**Table of maximum atomic spin moment, formation energy and mean nearest-neighbour distance for crystals that contain cobalt**

The table below gives the maximum atomic spin moment, formation energy and mean nearest-neighbour distance of 9 crystals that contain cobalt, as calculated with PBEsol in VASP.

\begin{tabular}{lrrrr}
\hline
crystal & structure & max. spin moment of an atom (μB) & formation energy (eV/atom) & mean nearest-neighbour distance (Å) \\
\hline
CoGe2 & CdI2 type & 0.000 & -0.04 & 2.388 \\
Co6GeSnC2 & P4/mmm & 0.344 & -0.07 & 2.018 \\
SrCoPO2 & P4/mmm & 0.960 & -0.84 & 2.214 \\
Co2NiRu & Cm & 1.275 & 0.13 & 2.469 \\
Co2NiAg & P3m1 & 1.674 & 0.27 & 2.467 \\
Co4Ag5Sn3 & P3m1 & 1.710 & 0.17 & 2.594 \\
CoNiPt4Ru2 & R-3m & 1.716 & 0.29 & 2.545 \\
CoNi9Pt2 & P4/mmm & 1.791 & -0.04 & 2.478 \\
FeCoB & Ima2 & 1.943 & -0.35 & 2.104 \\
\hline
\end{tabular}

A tendency can be seen for the mean nearest-neighbour distance to be larger where the formation energy is higher. This does not hold for Co6GeSnC2 and SrCoPO2. The formation energy of Co6GeSnC2 is higher (-0.07 eV/atom against -0.84 eV/atom), but its mean nearest-neighbour distance is smaller, at 2.018 Å against 2.214 Å. Averaged over the 4 crystals that contain nickel, the formation energy comes to 0.16 eV/atom. The other crystals give a mean of -0.23 eV/atom.

Calculations of this kind do not show whether all of these crystals can be made, and some of them exist only on paper.